## Lattice parameter a and minimum optical phonon frequency of crystals of space group P-3m1 that contain nitrogen

This table covers 8 crystals of space group P-3m1 that contain nitrogen. Listed are lattice parameter a and minimum optical phonon frequency, calculated at the r2SCAN level with VASP.

| crystal | a (Å) | min. optical phonon at Γ (cm⁻¹) |
|---|---|---|
| Mg2PbN2 | 3.590 | 55 |
| Y3Sc2InN6 | 3.360 | 78 |
| YScN2 | 3.330 | 91 |
| Hf2CN | 3.178 | 135 |
| Zr2CN | 3.294 | 183 |
| TiMoN2 | 2.862 | 222 |
| AlMoN2 | 2.833 | 236 |
| Ti2CN | 2.982 | 245 |

Of all entries, Ti2CN shows the highest minimum optical phonon frequency and Mg2PbN2 the lowest: 245 cm⁻¹ against 55 cm⁻¹. Crystals with a larger lattice parameter a mostly have a lower minimum optical phonon frequency. Compare Zr2CN and Hf2CN: Zr2CN has the larger lattice parameter a (3.294 Å, 3.178 Å), yet its minimum optical phonon frequency of 183 cm⁻¹ is higher than that of Hf2CN, 135 cm⁻¹.